**Table of work function and density of states near the Fermi level for films that contain lithium**

Here are 11 films that contain lithium. For each I give the work function and density of states near the Fermi level as I calculated them at the PBE level with VASP. I should mention that the geometries were relaxed beforehand with PBEsol.

```
crystal            crystal structure                    film  work function (eV)  DOS within 0.2 eV of the Fermi level (states/eV per atom)
LiOsO3(11-20)                   R-3c                  10.2 Å               5.232                                                        0.4
Li4AlCu2Ag(11-20)               R-3m                  10.6 Å               3.331                                                        0.4
LiSn2As2(11-20)                    –  8 Å, Sn at the surface               4.013                                                        0.3
LiZn(110)                  CsCl type                   4.3 Å               2.982                                                        0.6
LiScIr6(111)                       –  9 Å, Li at the surface               4.726                                                        1.0
LiIn2Ru(110)                 Heusler                  11.4 Å               4.157                                                        0.6
LiMoO2(11-20)                   R-3m                   4.1 Å               2.975                                                        0.5
LiNb2O5(010)                    Pmmn                  12.1 Å               3.352                                                        0.2
Li3Cd(110)                     Fm-3m                  13.9 Å               3.254                                                        0.5
LiCdSn(11-20)               P6_3/mmc                   9.6 Å               4.011                                                        0.3
LiC6(10-10)                   P6/mmm                   7.5 Å               5.556                                                        0.3
```

There is no pattern I can make out linking work function to density of states near the Fermi level for these crystals. The work function ranges from 2.975 eV for LiMoO2(11-20) up to 5.556 eV for LiC6(10-10).